**Crystals that contain germanium: calculated bulk modulus, mean nearest-neighbour distance and maximum zone-centre phonon frequency without LO shift**

The bulk modulus, mean nearest-neighbour distance and maximum zone-centre phonon frequency without LO shift reported here for 11 crystals that contain germanium are calculated values. I obtained them with PET-OMat-S, as implemented in UPET 0.3.1, and list them in the table.

```
crystal,bulk modulus (GPa),mean nearest-neighbour distance (Å),"max. phonon at Γ, no LO shift (cm⁻¹)"
NaCdAu2Ge2 (Imm2),45.88,2.748,180
ScTaPd2Ge2 (R3m),130.40,2.599,239
Ge5Pb (C2/m),46.44,2.546,263
DyCo2GeSn (I4mm),107.80,2.517,291
Ge4Se5S3 (C2),17.14,2.316,364
VPtSiGe (Pm),146.02,2.486,403
NiRuSiGe (P2_1/m),163.28,2.382,404
Hf3Co3Si2Ge (P-6),173.42,2.514,407
HfNi3Si3Ge (Pm),140.01,2.395,436
MnGeO3 (R3c),165.32,1.942,681
HfGeO4 (I-4m2),173.76,1.950,716
```

On the whole, the maximum zone-centre phonon frequency without LO shift falls as the mean nearest-neighbour distance rises: where the mean nearest-neighbour distance is larger, the maximum zone-centre phonon frequency without LO shift is mostly lower. The trend breaks down for Hf3Co3Si2Ge relative to Ge4Se5S3. Its mean nearest-neighbour distance is larger, at 2.514 Å against 2.316 Å, but its maximum zone-centre phonon frequency without LO shift is higher, at 407 cm⁻¹ against 364 cm⁻¹. Of the crystals in the table, HfGeO4 has the highest maximum zone-centre phonon frequency without LO shift, 716 cm⁻¹, and NaCdAu2Ge2 has the lowest, 180 cm⁻¹.

Calculations of this kind do not show whether all of these crystals can be made, and some of them exist only on paper.